## Formation energy and band gap of crystals of space group Fd-3m

The numbers below are calculated, not measured. They give formation energy and band gap for 16 crystals of space group Fd-3m, from r2SCAN runs in GPAW. The mean atomic mass only depends on the formula. It isn't one of the calculated values.

| crystal | mean atomic mass (u) | formation energy (eV/atom) | band gap (eV) |
|---|---|---|---|
| ZnAl | 46 | 0.18 | 0.00 |
| PdPt | 151 | -0.03 | 0.00 |
| LiGa | 38 | -0.35 | 0.00 |
| SnSe2 | 92 | -0.42 | 0.66 |
| MgHgTe2 | 120 | -0.46 | 0.00 |
| SnS2 | 61 | -0.52 | 1.54 |
| NbVC2 | 42 | -0.59 | 0.00 |
| Pb2As2O7 | 61 | -1.05 | 0.00 |
| TiS2 | 37 | -1.51 | 0.00 |
| HfS2 | 81 | -1.83 | 0.95 |
| Hf3N4 | 84 | -1.85 | 1.29 |
| Li2BrCl | 32 | -1.94 | 6.07 |
| HfO2 | 70 | -3.38 | 5.17 |
| Sc2Ti2O7 | 27 | -3.48 | 2.81 |
| La2Ti2O7 | 44 | -3.56 | 3.28 |
| Y2Ti2O7 | 35 | -3.65 | 3.30 |

Look at Sc2Ti2O7 2.81 eV, Y2Ti2O7 3.30 eV, La2Ti2O7 3.28 eV. One element goes down its group, but the band gap doesn't move in one direction. Band gap and formation energy tend to go opposite ways. Where the band gap is larger, the formation energy is usually lower. Compare SnSe2 with Pb2As2O7. SnSe2 has a larger band gap (0.66 eV against 0.00 eV). Its formation energy, though, is higher: -0.42 eV/atom against -1.05 eV/atom.